**Density, effective electron mass and lattice parameter a of crystals of space group P-4m2**

Table 1 lists the density, effective electron mass and lattice parameter a of 7 crystals of space group P-4m2. I calculated all values with PW91 in VASP 6.6.1.

```
crystal   density (g/cm³)  electron mass (mₑ)   a (Å)
AlBN2                3.34               0.423  2.8131
Zr3HfO8              7.02               0.879  3.6133
ZrGeO4               5.73               0.254  3.4734
InAlN2               5.38               0.148  3.3201
ScAlN2               3.30               0.636  3.2771
Si7Ge8Sn             4.05               0.312  4.0218
GaAlN2               4.63               0.242  3.1672
```

Of the crystals in the table, Zr3HfO8 has the largest effective electron mass, 0.879 mₑ, and InAlN2 has the smallest, 0.148 mₑ. In this table I find no clear relation between the density and the effective electron mass.